For 10 elemental crystals, the volume per atom and density were calculated with PBEsol using the unnamed plane-wave code and are given below.

```
crystal	structure	volume per atom (Å³)	density (g/cm³)
Be	Pm-3m	10.2	1.5
Cs	Cmcm	108.3	2.0
Si	Ia-3	18.0	2.6
Sr	Pm-3m	52.7	2.8
Sr	Cmcm	52.3	2.8
C	diamond	5.6	3.5
Ti	Cmce	17.8	4.5
Pb	Fmmm	32.0	10.8
Hg	I4_1/amd	24.9	13.4
Pt	P-6m2	15.1	21.5
```

The density ranges from 1.5 g/cm³ for Be to 21.5 g/cm³ for Pt. In the present data, the volume per atom and the density are not related in any evident way. Density is defined here as mean atomic mass over volume per atom. A factor of 1.6605 converts the ratio from u per Å³ to g/cm³.